# Crystals that contain tungsten: density of states near the Fermi level, volume per atom and density

For 12 crystals that contain tungsten, the density of states near the Fermi level, volume per atom and density were calculated with PBE in Quantum ESPRESSO. The results are listed in the table below. Unlike the calculated properties, the mean atomic mass requires nothing beyond the formula.

```
crystal,structure,DOS within 0.2 eV of the Fermi level (states/eV per atom),volume per atom (Å³),mean atomic mass (u),density (g/cm³)
W2MoSi5Ge,Cm,0.1,13.934,75.2,9.0
ReWO6,P4/mmm,0.2,13.792,58.3,7.0
Nb2WCN2,P-6m2,0.3,10.904,68.3,10.4
VWN2,P6_3/mmc,0.3,9.423,65.7,11.6
Ta3WN4,P2/m,0.4,10.704,97.8,15.2
NbW6,C2/m,0.4,16.331,170.8,17.4
NbCr2WN2,P4mm,0.4,10.984,68.1,10.3
TaW2N3,P-6m2,0.5,10.536,98.4,15.5
GaW3C,Pm-3m,0.5,14.342,126.7,14.7
NbW3,Ama2,0.7,16.798,161.1,15.9
AgW2,Fmmm,0.7,16.600,158.5,15.9
Re3W,P4/mmm,0.9,15.319,185.6,20.1
```

No crystal in the table exceeds the volume per atom of NbW3, which is 16.798 Å³, and none falls below that of VWN2, which is 9.423 Å³. In most of the table, where the volume per atom is larger, the mean atomic mass is higher as well. The tendency does not hold for ReWO6 and TaW2N3. The volume per atom of ReWO6, 13.792 Å³, is larger than that of TaW2N3, 10.536 Å³, but its mean atomic mass, 58.3 u, is lower than the 98.4 u of TaW2N3.